We calculated the minimum direct gap and density of 16 crystals that contain sulfur. The method was r2SCAN, and the program was VASP. The results are in the table. The mean atomic mass in the table followed directly from each formula.

| crystal | minimum direct gap (eV) | density (g/cm³) | mean atomic mass (u) |
|---|---|---|---|
| Mg3ZnSe2S2 (P3m1) | 2.668 | 3.2 | 45.0 |
| Mg3CdTeS3 (P3m1) | 1.479 | 3.3 | 51.1 |
| Cd2SeS (P6_3mc) | 1.173 | 5.1 | 84.0 |
| ScCuS2 (P-4m2) | 2.029 | 3.4 | 43.2 |
| La2ZrS2N2 (P-6m2) | 0.638 | 5.3 | 65.9 |
| MgCd2S3 (Imm2) | 2.239 | 3.9 | 57.6 |
| Zn2HgS3 (R3m) | 1.114 | 5.5 | 71.3 |
| Sn2TeS3 (C2) | 1.875 | 4.0 | 76.9 |
| Zn5TeSeS3 (Imm2) | 1.682 | 4.8 | 63.0 |
| Zn3Cd2Se4S (R3m) | 1.319 | 5.2 | 76.9 |
| ZrHfS4 (Cmmm) | 0.612 | 4.8 | 66.3 |
| MgCd2SnS4 (P3m1) | 1.542 | 3.9 | 62.0 |
| MgSc2S4 (spinel) | 1.996 | 2.7 | 34.6 |
| K2P4S7 (C2/c) | 1.848 | 2.1 | 32.8 |
| Zn3Hg2Se4S (R3m) | 0.405 | 6.4 | 94.5 |
| YCuSO (Pmm2) | 0.606 | 4.9 | 50.1 |

A higher density generally went with a higher mean atomic mass. This was a tendency, not a strict rule. Compare La2ZrS2N2 with Sn2TeS3. The density of La2ZrS2N2 was 5.3 g/cm³, that of Sn2TeS3 was 4.0 g/cm³. The mean atomic mass came to 65.9 u and 76.9 u. So the mean atomic mass of La2ZrS2N2 was lower, against the tendency. Sn2TeS3 was less dense than La2ZrS2N2. This held even though its atoms were heavier. They occupied more space: 32.237 Å³ per atom compared with 20.601 Å³. With density equal to mean atomic mass over volume per atom, that was enough. Zn3Hg2Se4S had the highest density in the table, 6.4 g/cm³. K2P4S7 had the lowest, 2.1 g/cm³.